## Mean nearest-neighbour distance and work function across a set of films with (110) faces

For 7 films with (110) faces, the table gives mean nearest-neighbour distance and work function as calculated with PBEsol in GPAW 26.7.0.

```
crystal,crystal structure,film,mean nearest-neighbour distance (Å),work function (eV)
NiGe(110),Pnma,5.8 Å,2.26,4.56
NiW(110),P4/mmm,3.7 Å,2.44,4.49
LiGa2Ir(110),Heusler,6.4 Å,2.57,4.36
AlPd(110),CsCl type,4.3 Å,2.58,4.86
AlPt(110),CsCl type,10.8 Å,2.59,4.83
MnRh2Sn(110),Heusler,4.4 Å,2.60,4.65
SiSn2As3(110),–,"12 Å, Si at the surface",2.66,4.90
```

At the top of the range, SiSn2As3(110) reaches a mean nearest-neighbour distance of 2.66 Å. At the bottom stands NiGe(110) with 2.26 Å. As a rule, a larger mean nearest-neighbour distance goes with a larger work function in this table. Compare LiGa2Ir(110) with NiGe(110): LiGa2Ir(110) has the larger mean nearest-neighbour distance, 2.57 Å against 2.26 Å, and still its work function (4.36 eV) is smaller than that of NiGe(110) (4.56 eV).